Crystals of space group I4/m that contain oxygen: band gap and lattice parameter a

Below are band gap and lattice parameter a of 16 crystals of space group I4/m that contain oxygen, calculated with PBEsol using CP2K.

| crystal | band gap (eV) | a (Å) |
|---|---|---|
| Ca2TaAlO6 | 4.087 | 5.3590 |
| Ca2TiRuO6 | 0.000 | 5.3770 |
| TiAlBi2O6 | 0.000 | 5.4062 |
| Sr2TiIrO6 | 0.000 | 5.5363 |
| Sr2TaGaO6 | 4.177 | 5.5647 |
| Sr2MgWO6 | 3.132 | 5.5806 |
| Sr2ZrTiO6 | 2.673 | 5.6339 |
| Sr2ZrRuO6 | 0.000 | 5.6676 |
| Sr2CaWO6 | 3.096 | 5.7489 |
| Sr2NbSnO6 | 0.000 | 5.7828 |
| Ca2TaBiO6 | 2.584 | 5.7843 |
| ZrHfPb2O6 | 2.125 | 5.8071 |
| NbSnPb2O6 | 0.000 | 5.8251 |
| Ba2CaWO6 | 2.890 | 5.9284 |
| Ba2ZrPbO6 | 1.867 | 6.0155 |
| Ba4CaO5 | 2.054 | 8.5721 |

The band gap says little about the lattice parameter a here. The 3 crystals that contain tantalum have a mean band gap of 3.616 eV, the others 1.372 eV. The band gaps here are from PBEsol, which typically gives values smaller than measured.